# Calculated lattice parameter b, volume per atom and formation energy of crystals of space group Imma that contain oxygen

Calculated with r2SCAN+rVV10 in the unnamed plane-wave code, the lattice parameter b, volume per atom and formation energy of 8 crystals of space group Imma that contain oxygen are collected in the table below.

| crystal | b (Å) | volume per atom (Å³) | formation energy (eV/atom) |
|---|---|---|---|
| Al3O4 | 6.0328 | 9.466 | -2.8340 |
| ZnAlGaO4 | 5.8220 | 9.799 | -2.5018 |
| MgAlGaO4 | 5.8295 | 9.841 | -2.8603 |
| LaLuZr2O7 | 7.4854 | 13.474 | -3.8060 |
| LiBiTeO6 | 7.3272 | 15.288 | -1.1295 |
| LiMoBiO6 | 7.3737 | 15.677 | -1.5348 |
| LiWBiO6 | 7.3845 | 15.713 | -1.6652 |
| LaYI2O2 | 5.7245 | 25.072 | -3.2049 |

There is no evident trend linking lattice parameter b to volume per atom in the data below.